### Calculation results for elemental crystals, density of states near the Fermi level and Fermi velocity

Calculations with PW91 in GPAW 26.7.0 gave the density of states near the Fermi level and Fermi velocity of 6 elemental crystals. These values are collected in the table. The structures used here come from an earlier relaxation with PBEsol.

\begin{tabular}{lrrr}
\hline
crystal & structure & DOS within 0.2 eV of the Fermi level (states/eV per atom) & mean Fermi velocity (×10⁵ m/s) \\
\hline
Sr & bcc & 1.147 & 2.9 \\
Pb & fcc & 0.493 & 14.2 \\
Cd & hcp & 0.219 & 14.2 \\
Co & fcc & 1.130 & 3.8 \\
Cu & P6\_3/mmc & 0.301 & 10.0 \\
Cu & fcc & 0.282 & 11.9 \\
\hline
\end{tabular}

Crystals with a higher Fermi velocity mostly have a lower density of states near the Fermi level. Pb is an exception. Its Fermi velocity is higher than that of Cu (fcc), 14.2 ×10⁵ m/s against 11.9 ×10⁵ m/s. Yet its density of states near the Fermi level is higher, 0.493 states/eV per atom against 0.282 states/eV per atom.